Listed here are 12 crystals with the antifluorite structure with their density, band gap and volume per atom, each obtained from an r2SCAN+rVV10 calculation in VASP 6.6.1.

| crystal | density (g/cm³) | band gap (eV) | volume per atom (Å³) |
|---|---|---|---|
| Na2S | 1.9 | 3.1 | 22.8 |
| Mg2Si | 2.0 | 0.4 | 21.0 |
| Be2C | 2.5 | 1.5 | 6.7 |
| Na2O | 2.5 | 2.7 | 13.6 |
| Mg2C | 2.5 | 1.1 | 13.2 |
| Rb2S | 2.9 | 2.3 | 38.3 |
| Mg2Ge | 3.2 | 0.4 | 21.3 |
| Rb2Te | 3.2 | 2.2 | 51.0 |
| Cu2O | 7.3 | 0.0 | 10.9 |
| Cd2C | 8.0 | 0.0 | 16.4 |
| Ag2Sn | 8.3 | 0.0 | 22.2 |
| Ag2O | 8.4 | 0.0 | 15.2 |

Crystals with a larger band gap mostly have a lower density, though not in every case. For Rb2S and Mg2Si, things go the other way: Rb2S leads in band gap with 2.3 eV against 0.4 eV, but its density is higher, at 2.9 g/cm³ compared with 2.0 g/cm³.